Computed mean nearest-neighbour distance and shear modulus across crystals of space group P2/m

Below are the calculated mean nearest-neighbour distance and shear modulus of 15 crystals of space group P2/m. All values were obtained with SevenNet-l3i5 in SevenNet.

```
crystal      mean nearest-neighbour distance (Å)  shear modulus (GPa)
GaInTeSe                                  2.8533                 17.0
Rb2Cd8As3P3                               2.7638                 14.0
Ni2CuAuSn4                                2.6073                 22.7
Ni3AuSn4                                  2.5838                 26.2
MnCoSb4                                   2.5781                 25.5
Co3Ni5                                    2.4617                103.2
Ta6P5C                                    2.3703                 52.5
Ti6P5C                                    2.3481                 54.0
LaLuF6                                    2.2704                 31.5
Mg2ZnCd3O6                                2.1208                 42.5
Zr3GeO8                                   2.0332                 87.5
Zr2GeSnO8                                 2.0258                 87.2
HfZn4SnO8                                 1.9842                 57.1
HfTi2SiO8                                 1.9118                106.3
MnMoB8                                    1.8080                121.7
```

The largest mean nearest-neighbour distance in the table belongs to GaInTeSe, at 2.8533 Å. The smallest mean nearest-neighbour distance belongs to MnMoB8, at 1.8080 Å. As a rule, though with exceptions, the crystals with a higher shear modulus have a smaller mean nearest-neighbour distance. Co3Ni5 and Mg2ZnCd3O6 run against this tendency: Co3Ni5 has the higher shear modulus (103.2 GPa against 42.5 GPa), yet its mean nearest-neighbour distance is larger (2.4617 Å against 2.1208 Å).